For 16 crystals of space group I-4m2, the formation energy and Poisson's ratio listed in the table are results of calculations carried out with VASP at the r2SCAN level.

```
crystal     formation energy (eV/atom)  Poisson's ratio
Hf2SiGeO8                       −3.198           0.3023
Zr2SiGeO8                       −3.141           0.3053
LaNbSi2O8                       −3.069           0.3359
Ti2SiGeO8                       −2.765           0.3266
LaNbSiGeO8                      −2.754           0.3634
LaNbGe2O8                       −2.467           0.3412
Al3AsP2                         −0.703           0.2577
Al3As2P                         −0.664           0.2556
AlGa2As3                        −0.514           0.2415
In2CuAsSe2                      −0.495           0.3195
Ga3AsP2                         −0.493           0.2454
In2AgAsSe2                      −0.476           0.3530
Ga2InAs3                        −0.415           0.2606
GaIn2As2P                       −0.391           0.2680
In2CuBiSe2                      −0.325           0.3346
GaIn2Sb2P                       −0.242           0.2684
```

No consistent connection between the Poisson's ratio and the formation energy emerges from these data. Averaged over the 5 crystals that contain gallium, the Poisson's ratio is 0.2568, while the other crystals average 0.3177.